Here we collect 10 crystals of space group P-62m and list their density and mean nearest-neighbour distance. All values were calculated with MACE-MPA-0, using MACE.

| crystal | density (g/cm³) | mean nearest-neighbour distance (Å) |
|---|---|---|
| ThAlIr | 12.02 | 2.81 |
| TmAgGe | 9.53 | 2.80 |
| Y3TiO6 | 3.87 | 2.06 |
| Mn3Co3Sb2As | 8.27 | 2.46 |
| Ni6Sn2P | 8.57 | 2.34 |
| VGaP | 5.90 | 2.49 |
| ZrRuAs | 8.90 | 2.62 |
| Ti3Co3Si2Sn | 6.44 | 2.40 |
| PbBi5 | 10.89 | 3.53 |
| HfRhGe | 11.78 | 2.63 |

A larger mean nearest-neighbour distance usually goes with a higher density in this table. This is a tendency, and it has exceptions. The tendency does not hold everywhere. Take VGaP and Ni6Sn2P: VGaP has the larger mean nearest-neighbour distance, 2.49 Å against 2.34 Å, but its density of 5.90 g/cm³ is lower than the 8.57 g/cm³ of Ni6Sn2P.